Calculated maximum atomic spin moment and gap between filled and empty levels of point defects in crystals that contain oxygen

Using TPSS as implemented in VASP 6.6.1, the maximum atomic spin moment and gap between filled and empty levels of 8 point defects in crystals that contain oxygen were calculated. The results are shown below. Before these calculations, the structures were relaxed with r2SCAN.

\begin{tabular}{lrrrr}
\hline
crystal & crystal structure & defect & max. spin moment of an atom (μB) & gap between filled and empty levels (eV) \\
\hline
TiO2 & P4\_2/mnm & Ti vacancy, cell of 23 atoms & 0.834 & 0.4 \\
YVO4 & I4\_1/a & W-doped, cell of 24 atoms & 0.401 & 0.0 \\
ZnCu2O4 & I4\_1/a & Zn-on-Cu antisite, cell of 28 atoms & 0.157 & 0.2 \\
TaVO5 & Pmm2 & 5\% N & 0.511 & 0.0 \\
Ga2O3 & R-3c & 8.33\% As & 0.341 & 0.2 \\
ZrHfO4 & P-4m2 & Zr vacancy, cell of 23 atoms & 0.626 & 0.6 \\
RbMgBO3 & P6\_3/mmc & Si-doped, cell of 36 atoms & 0.237 & 1.6 \\
BaZrO3 & I4/mcm & 8.33\% N & 0.532 & 0.0 \\
\hline
\end{tabular}

No clear connection between the gap between filled and empty levels and the maximum atomic spin moment can be seen among these crystals.